For 10 crystals of space group P3m1 we ran PBEsol calculations in VASP 6.6.1. The table shows the resulting density and volume per atom.

| crystal | density (g/cm³) | volume per atom (Å³) |
|---|---|---|
| Al2GaP2N | 3.3 | 16.86 |
| TiNbSi2C4 | 4.3 | 11.86 |
| MgZnGeO3 | 4.4 | 13.09 |
| Cd6Te2SeS3 | 5.4 | 28.34 |
| Cd3SnO4 | 6.5 | 16.54 |
| AlCu2Ag | 8.0 | 13.52 |
| Ni2Cu3Pd4Sn3 | 10.4 | 14.50 |
| Ti2TaWN4 | 10.8 | 9.95 |
| Ni2Cu3Au4Sn3 | 12.3 | 16.31 |
| InNi2Au2Pd2Ge | 12.4 | 15.26 |

The density ranges from 3.3 g/cm³ for Al2GaP2N up to 12.4 g/cm³ for InNi2Au2Pd2Ge. Knowing the density of one of these crystals tells you little about its volume per atom. Mean atomic mass (in u) divided by volume per atom (in Å³), multiplied by 1.6605, gives the density in g/cm³.